### Computed volumes per atom in crystals of two elements

The table below lists the volumes per atom of 8 crystals of two elements, which I calculated with EAM in LAMMPS. The mean atomic mass did not need a calculation and simply followed from the chemical formula.

```
crystal,mean atomic mass (u),volume per atom (Å³)
Mg7Ti (P-6m2),27.25,21.712
ZrAg (CsCl type),99.55,20.207
Ti3Ag (Imm2),62.87,17.900
TaAl5 (P6_322),52.64,16.799
TiW2 (Cmmm),138.52,16.434
Al5Ni (Cmmm),32.27,14.588
CoAg (Fdd2),83.40,14.275
Al5Co2 (P6_3/mmc),36.11,13.443
```

The smallest volume per atom belonged to Al5Co2 (13.443 Å³) and the largest volume per atom to Mg7Ti (21.712 Å³). In this table the volume per atom and the mean atomic mass showed no clear relation. I split the table into the 3 crystals that contain aluminium and the remainder. The mean volume per atom was 14.943 Å³ for the first group and 18.106 Å³ for the second.